### A look at densities of states near the Fermi level in crystals of space group P-6m2 that contain sulfur

What follows are the calculated densities of states near the Fermi level of 8 crystals of space group P-6m2 that contain sulfur. The method was LDA, and the program was Quantum ESPRESSO. The crystal structures were relaxed beforehand with rev-vdW-DF2. The calculations did not produce the mean atomic mass. It follows from the formula of each crystal.

| crystal | DOS within 0.2 eV of the Fermi level (states/eV per atom) | mean atomic mass (u) |
|---|---|---|
| Ga2SeSO | 0.1 | 53.30 |
| VWS4 | 0.5 | 60.50 |
| TaMoS4 | 0.4 | 67.52 |
| NbMoSe2S2 | 0.5 | 68.49 |
| TiMoTe2S2 | 0.7 | 77.19 |
| TaWS4 | 0.4 | 82.17 |
| TaReS4 | 0.7 | 82.57 |
| ReTeS | 0.9 | 115.29 |

The density of states near the Fermi level and the mean atomic mass mostly move together. A higher density of states near the Fermi level usually comes with a higher mean atomic mass. VWS4 and TaWS4 break the pattern. The density of states near the Fermi level of VWS4, 0.5 states/eV per atom, is higher than the 0.4 states/eV per atom of TaWS4. Even so, its mean atomic mass is lower: 60.50 u against 82.17 u. The density of states near the Fermi level spans a range from 0.1 states/eV per atom for Ga2SeSO to 0.9 states/eV per atom for ReTeS.